Volume per atom and density of crystals of space group Pmn2_1

We calculated the volume per atom and density of 19 crystals of space group Pmn2_1 with PET-OMAD-S, using UPET. The results are listed below.

| crystal | volume per atom (Å³) | density (g/cm³) |
|---|---|---|
| B2AsN | 9.41 | 4.88 |
| FeNiB2 | 7.70 | 7.34 |
| In2PN | 19.85 | 5.74 |
| Li3VO4 | 10.48 | 2.69 |
| ZrNiGe2 | 15.79 | 7.76 |
| In2PBr | 26.40 | 5.35 |
| TiAl2Cu | 14.56 | 4.72 |
| NiPtGe2 | 14.76 | 11.22 |
| WSiC2 | 11.50 | 8.52 |
| AlInP2 | 22.74 | 3.72 |
| TaNb2N3 | 10.66 | 10.62 |
| Ir2SiGe | 14.69 | 13.71 |
| Li3AsO4 | 10.56 | 3.14 |
| TiPtGe2 | 16.24 | 9.92 |
| GaAlN2 | 10.93 | 4.74 |
| Zn3MoN4 | 11.99 | 6.02 |
| Pd2GeSn | 17.31 | 9.69 |
| TaPtSi2 | 14.49 | 12.39 |
| Al3AsP2 | 21.23 | 2.84 |

In this table the density and the volume per atom show no clear relation. The density of a crystal is its mean atomic mass over its volume per atom. For masses in u and volumes in Å³, the factor 1.6605 converts this ratio to g/cm³. The mean volume per atom is 22.55 Å³ among the 4 crystals that contain phosphorus and 12.74 Å³ among the rest.